# Lattice parameter c, Poisson's ratio, transverse speed of sound and shear modulus, crystals of space group P422

8 crystals of space group P422 with their lattice parameter c, Poisson's ratio, transverse speed of sound and shear modulus, calculated with MACE-MPA-0 in MACE.

| crystal | c (Å) | Poisson's ratio | transverse speed of sound (km/s) | shear modulus (GPa) |
|---|---|---|---|---|
| ZrHfGe2O8 | 4.7816 | 0.3489 | 3.248 | 75.0 |
| Mn2In8CuAg | 5.6654 | 0.3325 | 1.608 | 20.0 |
| Mn2ZnIn8Cu | 5.5098 | 0.3252 | 1.650 | 20.7 |
| Ta8BC3 | 5.1043 | 0.3229 | 2.615 | 107.1 |
| Nb8FeCoSi2 | 5.1111 | 0.3105 | 3.336 | 86.8 |
| Al8Co2NiPt | 5.1471 | 0.3098 | 3.009 | 50.7 |
| Mn2In8NiCu | 5.6124 | 0.3076 | 1.787 | 25.0 |
| Ta8B3C | 5.0237 | 0.2975 | 2.845 | 122.9 |

On the whole, the larger the lattice parameter c, the lower the shear modulus. An exception is Ta8BC3: its lattice parameter c is larger than that of ZrHfGe2O8 (5.1043 Å against 4.7816 Å), yet its shear modulus is higher (107.1 GPa against 75.0 GPa). Mean lattice parameter c: 5.5959 Å for the 3 crystals that contain indium, 5.0336 Å for the rest. Mn2In8CuAg has the largest lattice parameter c (5.6654 Å), and ZrHfGe2O8 has the smallest lattice parameter c (4.7816 Å).